**Maximum zone-centre phonon frequency without LO shift and volume per atom in crystals that contain dysprosium**

Below are maximum zone-centre phonon frequency without LO shift and volume per atom for 8 crystals that contain dysprosium. All values come from MACE-MPA-0 calculations run in MACE.

| crystal | structure | max. phonon at Γ, no LO shift (cm⁻¹) | volume per atom (Å³) |
|---|---|---|---|
| DyNiSb | half-Heusler | 166.81 | 21.5 |
| SrDyCdSbO6 | F-43m | 779.79 | 14.5 |
| DyTlTeSe | R3m | 141.02 | 32.5 |
| DyGaO3 | R3c | 642.83 | 11.7 |
| DyMg | CsCl type | 204.39 | 27.3 |
| DyTiSi | P4/nmm | 288.69 | 20.1 |
| DyYN2 | P4/mmm | 427.97 | 14.8 |
| KDyTe2 | R-3m | 142.32 | 36.2 |

For most crystals, the higher the maximum zone-centre phonon frequency without LO shift, the smaller the volume per atom. The trend does not always hold. SrDyCdSbO6 has a higher maximum zone-centre phonon frequency without LO shift than DyGaO3 (779.79 cm⁻¹ against 642.83 cm⁻¹), yet its volume per atom is larger: 14.5 Å³ compared with 11.7 Å³. The largest volume per atom belongs to KDyTe2 with 36.2 Å³, the smallest volume per atom to DyGaO3 with 11.7 Å³.